For 9 crystals with the cubic perovskite structure, the shear modulus and transverse speed of sound were calculated with PBE using VASP, and the results are collected in the table below.

```
crystal  shear modulus (GPa)  transverse speed of sound (km/s)
CsMnF3                    28                               2.4
TaZnO3                    65                               2.9
HgReO3                    69                               2.4
RbPbBr3                    7                               1.3
CaNbO3                    64                               3.7
TaHgO3                    68                               2.5
CsTlF3                    16                               1.6
CsTlI3                     4                               1.0
TaCdO3                    59                               2.6
```

On the whole, the transverse speed of sound is higher where the shear modulus is higher. The trend does not hold everywhere. Compare HgReO3 and CaNbO3, with a shear modulus of 69 GPa and 64 GPa respectively. Although HgReO3 has the higher shear modulus, its transverse speed of sound of 2.4 km/s is lower than the 3.7 km/s found for CaNbO3.